Calculated maximum atomic spin moment and gap between filled and empty levels of point defects in crystals that contain oxygen

The maximum atomic spin moment and gap between filled and empty levels of 8 point defects in crystals that contain oxygen have been calculated with PBEsol+U, using SIESTA. The results are collected in the following table. Prior to these calculations, all structures were relaxed with r2SCAN.

| crystal | crystal structure | defect | max. spin moment of an atom (μB) | gap between filled and empty levels (eV) |
|---|---|---|---|---|
| TiO2 | Pbcn | 12.5% Ga | 0.193 | 0.00 |
| La2O3 | P-3m1 | Pb-doped, cell of 45 atoms | 0.232 | 0.23 |
| Ba2CuO2F | R-3m | Ni-doped, cell of 42 atoms | 0.893 | 0.00 |
| Li6BrClO2 | P4/mmm | Ni-doped, cell of 30 atoms | 0.904 | 2.00 |
| YV2InO8 | I-4 | V vacancy (site 1 of 2), cell of 23 atoms | 0.994 | 0.00 |
| LiVPO5 | Pnma | Zn-doped, cell of 32 atoms | 1.399 | 0.00 |
| MgZn2O3 | Imm2 | 25% Mn | 4.544 | 0.73 |
| MnH4Cl2O2 | C2/m | S-doped, cell of 36 atoms | 4.660 | 0.17 |

No clear relation between the gap between filled and empty levels and the maximum atomic spin moment is seen in this table.